Density, net spin moment per atom and volume per atom for a set of crystals that contain nickel: calculated values

The following table contains 17 crystals that contain nickel. For each, the density, net spin moment per atom and volume per atom were computed with PBEsol in VASP 6.6.1.

| crystal | structure | density (g/cm³) | net moment per atom (μB) | volume per atom (Å³) |
|---|---|---|---|---|
| MnFe2NiB2 | Cmm2 | 7.96 | 0.714 | 8.6 |
| Co3NiSi2 | Pm | 7.80 | 0.141 | 10.3 |
| CaNi2O4 | I4_1/a | 4.94 | 0.286 | 10.6 |
| Fe3Co2Ni6Pd | Pm | 9.38 | 1.253 | 11.0 |
| Fe3Ni | P4/mmm | 8.49 | 2.066 | 11.1 |
| MnCoNi5Pd | P4/mmm | 9.47 | 1.103 | 11.3 |
| MnFeNi5Pt | Immm | 10.90 | 1.201 | 11.4 |
| MnFe2Ni7Pd2 | Pmm2 | 9.52 | 1.185 | 11.5 |
| Fe4Ni3Pt | C2/m | 10.74 | 1.592 | 11.5 |
| CoNi2W | Pmmm | 12.90 | 0.000 | 11.6 |
| CoNi2Pd | F-43m | 10.02 | 0.845 | 11.7 |
| Fe4CoNiPt2 | Amm2 | 12.53 | 1.679 | 12.1 |
| Al3CoNiRh | Immm | 6.88 | 0.078 | 12.1 |
| MnCoNi3Pd3 | P-4m2 | 10.20 | 1.056 | 12.4 |
| Mn3Ni2Pt | Pmma | 10.34 | 2.142 | 12.8 |
| NbCoNiIr | Pmmm | 13.07 | 0.145 | 12.8 |
| NiPd2Pt | Pmm2 | 14.08 | 0.425 | 13.8 |

No crystal in the table exceeds the density of NiPd2Pt, which is 14.08 g/cm³, and none falls below that of CaNi2O4, which is 4.94 g/cm³. A higher density mostly goes together with a larger volume per atom in this table.

One departure from the trend concerns MnFeNi5Pt and Al3CoNiRh. With a density of 10.90 g/cm³, MnFeNi5Pt lies above Al3CoNiRh at 6.88 g/cm³, but its volume per atom, 11.4 Å³, is smaller than that of Al3CoNiRh, 12.1 Å³. The tendency likewise fails for CoNi2W relative to MnCoNi3Pd3. With values of 12.90 g/cm³ and 10.20 g/cm³, the density of CoNi2W is higher, whereas its volume per atom (11.6 Å³) is smaller than that of MnCoNi3Pd3 (12.4 Å³). The relation used here is that density is the mean atomic mass over the volume per atom. A factor of 1.6605 converts the result from u per Å³ to g/cm³. The 5 crystals that contain platinum have a mean density of 11.72 g/cm³, compared with 9.22 g/cm³ for the remaining ones.